This table gives band gaps for 17 crystals of three elements. Calculations done in VASP 6.6.1 at the DD-RSH-CAM level. Crystal structures: relaxed with HSE06 first. The values here were calculated on those. Mean atomic mass here is a formula value, not an output of the runs.

<table>
<tr><th>crystal</th><th>structure</th><th>mean atomic mass (u)</th><th>band gap (eV)</th></tr>
<tr><td>ZnSiN2</td><td>Pna2_1</td><td>30.4</td><td>5.516</td></tr>
<tr><td>GaAlN2</td><td>P3m1</td><td>31.2</td><td>4.905</td></tr>
<tr><td>V2Zn2O7</td><td>C2/m</td><td>31.3</td><td>5.348</td></tr>
<tr><td>YVO4</td><td>I4_1/amd</td><td>34.0</td><td>6.102</td></tr>
<tr><td>Sr2SiO4</td><td>I4/mmm</td><td>38.2</td><td>7.396</td></tr>
<tr><td>SrZrO3</td><td>R-3c</td><td>45.4</td><td>6.435</td></tr>
<tr><td>ZrSnO4</td><td>I4_1md</td><td>45.7</td><td>5.194</td></tr>
<tr><td>Ag2MoO4</td><td>spinel</td><td>53.7</td><td>4.716</td></tr>
<tr><td>BiVO4</td><td>I4_1/amd</td><td>54.0</td><td>4.734</td></tr>
<tr><td>BaZrO3</td><td>I4/mcm</td><td>55.3</td><td>5.947</td></tr>
<tr><td>Zn2SeO</td><td>P-4m2</td><td>56.4</td><td>1.960</td></tr>
<tr><td>LuGaO3</td><td>cubic perovskite</td><td>58.5</td><td>5.579</td></tr>
<tr><td>Sr2PbO4</td><td>I4/mmm</td><td>63.8</td><td>3.541</td></tr>
<tr><td>Ag2WO4</td><td>spinel</td><td>66.2</td><td>4.583</td></tr>
<tr><td>AlInAs2</td><td>P3m1</td><td>72.9</td><td>1.275</td></tr>
<tr><td>SnPb3O4</td><td>I4mm</td><td>100.5</td><td>2.334</td></tr>
<tr><td>BaPb3O4</td><td>I4mm</td><td>102.9</td><td>3.326</td></tr>
</table>

Mean atomic mass and band gap tend to move in opposite directions here. There are exceptions. One case that does not fit: BaZrO3 against GaAlN2. The mean atomic mass of BaZrO3 is higher (55.3 u against 31.2 u). Its band gap is larger (5.947 eV against 4.905 eV). Band gap runs from 1.275 eV for AlInAs2 up to 7.396 eV for Sr2SiO4. Of these crystals, 3 contain lead. Their band gaps average 3.067 eV, against 4.978 eV for the others. Close in mean atomic mass, not in band gap. BaZrO3: 55.3 u and 5.947 eV. Zn2SeO: 56.4 u and 1.960 eV.